We calculated the mean nearest-neighbour distance and elastic constant C12 of 12 crystals of four elements with PET-OMAD-S, using UPET. The table collects the results. Unlike the other columns, the mean atomic mass is taken from the formula alone. Whether all of these crystals can be made is not something these calculations show. Some are known only on paper.

| crystal | mean atomic mass (u) | mean nearest-neighbour distance (Å) | C12 (GPa) |
|---|---|---|---|
| HfTa4WC6 (P3m1) | 96.52 | 2.214 | 178 |
| HfTiTaN3 (P-3m1) | 74.89 | 2.168 | 159 |
| Zr2HfTiN4 (P-6m2) | 58.10 | 2.211 | 154 |
| CaSnPN (R3m) | 50.94 | 2.467 | 146 |
| TiWSiC (R3m) | 67.95 | 2.236 | 134 |
| Hf6NbC4N3 (R3m) | 89.57 | 2.253 | 131 |
| ZrHfCN (P3m1) | 73.93 | 2.283 | 129 |
| CdSnAsN (R3m) | 80.01 | 2.321 | 86 |
| AuGe2SbTe5 (P3m1) | 122.44 | 2.909 | 65 |
| GeSnPb3C3 (R3m) | 106.12 | 2.313 | 48 |
| Na2Mg3P2S (P4/mmm) | 26.61 | 2.614 | 35 |
| AlIn4Sb4As (R-3m) | 104.82 | 2.899 | 33 |

The elastic constant C12 ranges from 33 GPa for AlIn4Sb4As up to 178 GPa for HfTa4WC6. Crystals with a larger mean nearest-neighbour distance mostly have a lower elastic constant C12. CaSnPN and ZrHfCN go against this. CaSnPN has the larger mean nearest-neighbour distance, 2.467 Å to 2.283 Å, while its elastic constant C12 of 146 GPa is higher than the 129 GPa of ZrHfCN. The 5 crystals that contain hafnium have a mean elastic constant C12 of 150 GPa. The others average 78 GPa.